# Computed maximum zone-centre phonon frequency without LO shift, minimum optical phonon frequency and mean nearest-neighbour distance of selected crystals of space group Imm2 that contain oxygen

Listed here are the maximum zone-centre phonon frequency without LO shift, minimum optical phonon frequency and mean nearest-neighbour distance of 8 crystals of space group Imm2 that contain oxygen, as obtained from MACE-MPA-0 calculations run in MACE.

```
crystal     max. phonon at Γ, no LO shift (cm⁻¹)  min. optical phonon at Γ (cm⁻¹)  mean nearest-neighbour distance (Å)
ZrSi2GeO8                                  887.1                          −205.71                                1.818
ZnCdSn2O4                                  516.0                            60.70                                2.104
Na2La2Sb2O                                 312.5                            60.01                                2.706
BaZrAl2O6                                  727.9                          −204.92                                2.007
K2La2Sb2O                                  335.5                            29.51                                2.799
Rb2La2Sb2O                                 386.1                           −82.65                                2.833
Cs2La2Sb2O                                 407.0                          −158.72                                2.890
ZrAl2PbO6                                  717.5                          −198.90                                1.988
```

There is a tendency for the maximum zone-centre phonon frequency without LO shift to be lower when the minimum optical phonon frequency is higher. One exception is ZnCdSn2O4. Its minimum optical phonon frequency is higher than that of K2La2Sb2O (60.70 cm⁻¹ against 29.51 cm⁻¹), and still its maximum zone-centre phonon frequency without LO shift, at 516.0 cm⁻¹, is higher than that of K2La2Sb2O, at 335.5 cm⁻¹. The minimum optical phonon frequency falls throughout the series Na2La2Sb2O 60.01 cm⁻¹, K2La2Sb2O 29.51 cm⁻¹, Rb2La2Sb2O −82.65 cm⁻¹, Cs2La2Sb2O −158.72 cm⁻¹, in which one element is taken from one row further down the same group each time. Negative entries in the table of phonon frequencies are imaginary frequencies written with a minus sign. Where such an entry appears, the structure is not stable in the form given.